**Static permittivity, elastic constant C12, Poisson's ratio and elastic constant C33 of crystals that contain carbon**

Below are static permittivity, elastic constant C12, Poisson's ratio and elastic constant C33 of 16 crystals that contain carbon. All values were calculated with PBEsol using VASP.

| crystal | static relative permittivity | C12 (GPa) | Poisson's ratio | C33 (GPa) |
|---|---|---|---|---|
| Ti2CN4 (P-3m1) | 29.6 | 164.86 | 0.43 | 382 |
| ZrSi4C5 (I-4) | 15.3 | 134.59 | 0.29 | 310 |
| InSiCN (P3m1) | 11.5 | 96.53 | 0.26 | 422 |
| GeC (wurtzite) | 11.0 | 92.00 | 0.18 | 470 |
| Al2CS (I-42d) | 10.7 | 85.49 | 0.26 | 170 |
| ZnCdC2N4 (R-3m) | 15.8 | 75.53 | 0.40 | 335 |
| ZnSiCS (P3m1) | 11.0 | 74.14 | 0.24 | 331 |
| ZnCN2 (R-3m) | 16.4 | 69.96 | 0.38 | 413 |
| LiAlC2O6 (R-3) | 8.0 | 43.58 | 0.23 | 121 |
| CdCN2 (I-42d) | 7.0 | 37.65 | 0.39 | 151 |
| CuTeCN (P6_3mc) | 6.0 | 28.78 | 0.35 | 157 |
| ZrCO4 (I4_1/amd) | 13.9 | 28.37 | 0.28 | 588 |
| CuTeCN (R3m) | 6.1 | 27.90 | 0.35 | 158 |
| GeSiC2 (P-4m2) | 10.8 | 26.17 | 0.18 | 351 |
| K2PdC2 (P-3m1) | 11.3 | 17.46 | 0.31 | 281 |
| LiCSN (P6_3mc) | 4.1 | 11.36 | 0.36 | 67 |

As a rule, the entries with higher static permittivities also show higher elastic constants C33. Compare ZnCdC2N4 with GeC: static permittivity 15.8 and 11.0, elastic constant C33 335 GPa and 470 GPa. Here the higher static permittivity comes with the lower elastic constant C33. Ti2CN4 has the highest static permittivity in the table, 29.6, and LiCSN the lowest, 4.1.